Exercise on crystals with the hcp structure: density and volume per atom

For this exercise we calculated the density and volume per atom of 12 crystals with the hcp structure with r2SCAN, using VASP, and collected the results in the table.

```
crystal  density (g/cm³)  volume per atom (Å³)
In                  7.08                  26.9
F                   3.32                   9.5
Os                 22.47                  14.1
La                  6.00                  38.4
Cr                  7.37                  11.7
Bi                 11.26                  30.8
Ba                  3.45                  66.1
H                   0.15                  11.4
Se                  5.95                  22.0
Ca                  1.53                  43.5
Be                  1.89                   7.9
Y                   4.40                  33.5
```

In this table the volume per atom and the density show no clear relation to each other. Density is the mean atomic mass divided by the volume per atom. With the mass in u and the volume in Å³, multiplying by 1.6605 gives the density in g/cm³. The volume per atom is largest for Ba, at 66.1 Å³, and smallest for Be, at 7.9 Å³.